The following table gives calculated maximum gap near the Fermi level and maximum atomic spin moment for 11 point defects in crystals that contain titanium. The calculations used HSE06 as implemented in VASP. All structures had been relaxed with r2SCAN prior to the calculations reported here.

```
crystal     crystal structure                                            defect  max. gap near the Fermi level (eV)  max. spin moment of an atom (μB)
Zr3TiO8                 P-43m                                           3.12% N                                 3.3                               0.5
TiSn3S8                  R-3m                         P-doped, cell of 24 atoms                                 1.1                               0.3
HfTiO4               P2_12_12                        Ga-doped, cell of 24 atoms                                 3.7                               0.3
TiZnO3                    R-3                        Ag-doped, cell of 40 atoms                                 2.5                               0.5
TiSi2GeO8                Immm                         P-doped, cell of 36 atoms                                 1.1                               0.4
PbTiO3                   P4mm                        Sc-doped, cell of 40 atoms                                 2.6                               0.3
TiVO3                     R3c                        Mn-doped, cell of 40 atoms                                 1.0                               4.5
TiAl2O5                  Cmcm                        Sn-doped, cell of 48 atoms                                 4.1                               0.8
HfTiAl4O10               Amm2                 Ti interstitial, cell of 49 atoms                                 2.9                               0.9
TiNiO3                    R-3                         F-doped, cell of 40 atoms                                 3.1                               1.7
TiS3                        –  S vacancy (4-fold site), sheet, cell of 31 atoms                                 0.9                               0.4
```

In these crystals, the maximum gap near the Fermi level and the maximum atomic spin moment do not appear to be related in any clear way. Of all entries, the largest maximum gap near the Fermi level belongs to Sn-doped TiAl2O5 (4.1 eV) and the smallest maximum gap near the Fermi level to the S vacancy in TiS3 (0.9 eV).